Computed maximum zone-centre phonon frequency without LO shift and mean nearest-neighbour distance for elemental crystals

The table below lists the maximum zone-centre phonon frequency without LO shift and mean nearest-neighbour distance of 16 elemental crystals, all calculated with LDA in SIESTA.

| crystal | max. phonon at Γ, no LO shift (cm⁻¹) | mean nearest-neighbour distance (Å) |
|---|---|---|
| C (R-3m) | 1640.1 | 1.429 |
| Si (Ia-3) | 466.0 | 2.332 |
| Si (diamond) | 522.3 | 2.346 |
| Co (Fd-3m) | 495.8 | 2.371 |
| Co (hcp) | 297.1 | 2.409 |
| Ge (Ia-3) | 257.4 | 2.446 |
| Ge (diamond) | 295.9 | 2.455 |
| Ga (Cmce) | 244.0 | 2.459 |
| As (Cmce) | 252.8 | 2.499 |
| Se (P3_221) | 199.1 | 2.509 |
| Ir (Fd-3m) | 336.6 | 2.653 |
| Ir (hcp) | 207.5 | 2.694 |
| Pt (hcp) | 193.3 | 2.718 |
| Sn (I4_1/amd) | 135.3 | 3.018 |
| Sc (hcp) | 237.0 | 3.113 |
| In (Cmcm) | 123.7 | 3.227 |

There is a general tendency in the table for the maximum zone-centre phonon frequency without LO shift to be lower when the mean nearest-neighbour distance is larger. Ir (Fd-3m) and Ge (Ia-3) show that the rule can fail. The mean nearest-neighbour distance is larger for Ir (Fd-3m) (2.653 Å) than for Ge (Ia-3) (2.446 Å), whereas the maximum zone-centre phonon frequency without LO shift is higher for Ir (Fd-3m) (336.6 cm⁻¹) than for Ge (Ia-3) (257.4 cm⁻¹). The largest mean nearest-neighbour distance in the table belongs to In (3.227 Å), the smallest to C (1.429 Å).